Point defects in crystals that contain silicon: calculated distance to the site's neighbours, change in volume per atom and substitution energy

Listed below are the calculated distance to the site's neighbours, change in volume per atom and substitution energy of 19 point defects in crystals that contain silicon. The calculations were done with SevenNet-0 in SevenNet.

| crystal | crystal structure | defect | mean distance to neighbours (Å) | change in volume (%) | substitution energy (eV) |
|---|---|---|---|---|---|
| Si6GeSn | P-42m | Ga-doped, cell of 32 atoms | 2.43 | −1.0 | −0.28 |
| SiGeO4 | Cmmm | F-doped, cell of 24 atoms | 2.02 | 1.8 | 0.90 |
| CaTiSiO5 | C2/c | Na-doped, cell of 32 atoms | 2.54 | 0.9 | 4.17 |
| Si3Ge2 | R-3m | Sb-doped, cell of 30 atoms | 2.62 | 1.5 | 0.46 |
| Sc2Si2O7 | C2/m | Lu-doped, cell of 33 atoms | 2.23 | 1.1 | −0.60 |
| Mg2SiO4 | spinel | Sb-doped, cell of 28 atoms | 2.00 | 6.4 | 5.11 |
| WSiGe | I4mm | Zn-doped, cell of 27 atoms | 2.69 | 0.0 | 0.43 |
| Si5Ge | I-4m2 | P-doped, cell of 30 atoms | 2.40 | −0.4 | −0.12 |
| SiC5 | P3m1 | N-doped, +0.75% biaxial strain in the (0001) plane, cell of 54 atoms | 1.65 | −0.5 | 0.16 |
| Si9Ge | R3m | In-doped, cell of 30 atoms | 2.56 | 1.8 | 0.56 |
| SiGe4Sn5 | R3m | Sb-doped, cell of 30 atoms | 2.90 | 0.7 | 0.04 |
| ZnSiO3 | Imm2 | P-doped, cell of 50 atoms | 2.23 | 2.1 | 4.74 |
| LaMnSi2 | Cmcm | Ce-doped, −1% biaxial strain in the (010) plane, cell of 32 atoms | 3.17 | −0.7 | −0.09 |
| TiSi2 | Cmcm | Ge-doped, cell of 30 atoms | 2.82 | 0.8 | 0.33 |
| Zr3Si3N8 | R3 | Ge-doped, cell of 28 atoms | 1.96 | −0.2 | 1.78 |
| HfNi2Si2 | I4/mmm | Bi-doped, cell of 25 atoms | 2.56 | 5.0 | 3.10 |
| TiNbSi4 | Amm2 | Hf-doped, cell of 30 atoms | 2.77 | 1.3 | 0.11 |
| Si4Ge3C | P-43m | Al-doped, cell of 32 atoms | 1.98 | 0.3 | −0.14 |
| Mg8SiGe3 | Pm-3m | Bi-doped, cell of 24 atoms | 2.93 | 2.8 | 1.20 |

The substitution energy is highest for Sb-doped Mg2SiO4 (5.11 eV) and lowest for Lu-doped Sc2Si2O7 (−0.60 eV). Looking down the table, one sees that the substitution energy mostly follows the change in volume per atom: crystals with a larger change in volume per atom usually have a higher substitution energy.

Lu-doped Sc2Si2O7 is an exception to this trend: its change in volume per atom is larger than that of N-doped SiC5 (1.1 % against −0.5 %), yet its substitution energy is lower (−0.60 eV against 0.16 eV). The mean substitution energy is 2.86 eV for the 5 crystals that contain oxygen and 0.54 eV for all other entries. Defect energies are for neutral defects, with atoms exchanged with the pure elements.